Listed below are 8 point defects in crystals that contain sulfur with their distance to the site's neighbours and change in volume per atom, as obtained from MACE-MPA-0+D3(BJ) calculations in MACE.

```
crystal    crystal structure                                                              defect  mean distance to neighbours (Å)  change in volume (%)
ZnHgS2                    Cm                                                            11.1% Al                            2.269                  -1.9
MgS                   P6_3mc                                           P-doped, cell of 48 atoms                            2.458                   0.7
MoS2                P6_3/mmc  Fe-doped, +1% biaxial strain in the (0001) plane, cell of 24 atoms                            2.293                   0.4
Sn2SeS3                 P3m1                                                            5.56% Bi                            3.067                  -0.6
Bi2S2O                P4/nmm                                                               25% P                            2.520                  -0.2
GaIn3Se3S               P3m1                                                            16.7% Cd                            2.591                   0.3
Mo2Se3S                 P3m1                                           P-doped, cell of 24 atoms                            2.403                  -0.4
W2SeS3                 P-6m2                                                            8.33% Ta                            2.453                   0.6
```

Across the table, the distance to the site's neighbours ranges from 2.269 Å for ZnHgS2 with 11.1% Al to 3.067 Å for Sn2SeS3 with 5.56% Bi. No clear relation between change in volume per atom and distance to the site's neighbours is seen in this table.